For 7 crystals of space group I-42m that contain tin, the lattice parameters a were calculated with CHGNet 0.3.0 using the chgnet package. The values are given below. Unlike the other columns, the mean atomic mass is taken from the formula rather than from the calculations.

\begin{tabular}{lrr}
\hline
crystal & mean atomic mass (u) & a (Å) \\
\hline
Zr3SnO8 & 43 & 5.1629 \\
ZnAg2SnS4 & 66 & 5.6034 \\
Si7Sn & 39 & 5.6234 \\
SrLi2SnS4 & 44 & 6.7696 \\
Cu2ZnSnS4 & 55 & 5.5025 \\
TiSn3O8 & 44 & 5.0554 \\
CdCu2SnSe4 & 84 & 5.8653 \\
\hline
\end{tabular}

In terms of lattice parameter a, SrLi2SnS4 comes out on top with 6.7696 Å, and TiSn3O8 at the bottom with 5.0554 Å. No consistent tendency linking mean atomic mass to lattice parameter a can be made out from these data. When only the 3 crystals that contain sulfur are considered, the mean lattice parameter a is 5.9585 Å. The rest average 5.4268 Å.